Crystals of four elements: volume per atom and band gap

We run the unnamed code with HSE06 on 14 crystals of four elements and report their calculated volume per atom and band gap in the table. Unlike the other columns, the mean atomic mass depends only on the formula.

| crystal | mean atomic mass (u) | volume per atom (Å³) | band gap (eV) |
|---|---|---|---|
| Al4GeSb2Te (I-42m) | 69.0 | 28.091 | 1.6 |
| TiPtSiGe (Pmn2_1) | 85.9 | 15.894 | 0.0 |
| SiGe2SnC4 (I2_12_12_1) | 42.5 | 12.323 | 2.2 |
| Mg4Cd5HgTe10 (C222) | 106.8 | 34.690 | 1.9 |
| TiNbSi2Ge2 (F222) | 57.0 | 14.977 | 0.0 |
| GeSn2Te3Se (Cm) | 110.3 | 30.196 | 0.0 |
| AlCu2BSe4 (I-4) | 60.1 | 19.408 | 2.6 |
| In2CuAu2Sb (R3m) | 134.8 | 22.405 | 0.0 |
| TiNb2MoN4 (P3m1) | 48.2 | 10.156 | 0.0 |
| In2Ag2SnSb (P-4m2) | 114.3 | 25.262 | 0.0 |
| Zn2GeSnO6 (R3) | 41.8 | 10.637 | 3.8 |
| Mg2Cd3Te3Se2 (Cm) | 92.7 | 31.663 | 1.9 |
| Al3GaAs2P2 (P-1) | 45.3 | 22.281 | 1.0 |
| AlAgSeS (I2_12_12_1) | 61.5 | 23.025 | 2.7 |

A larger volume per atom tends to go with a higher mean atomic mass in this set. One exception involves Mg2Cd3Te3Se2 and In2CuAu2Sb. The volume per atom of Mg2Cd3Te3Se2 is larger (31.663 Å³ against 22.405 Å³), but its mean atomic mass is lower (92.7 u against 134.8 u). Another exception involves SiGe2SnC4 and TiNb2MoN4. Although the volume per atom of SiGe2SnC4 is larger (12.323 Å³ against 10.156 Å³), the mean atomic mass of SiGe2SnC4 is lower than that of TiNb2MoN4 (42.5 u against 48.2 u). The 4 crystals that contain tellurium have a mean volume per atom of 31.160 Å³, the others one of 17.637 Å³.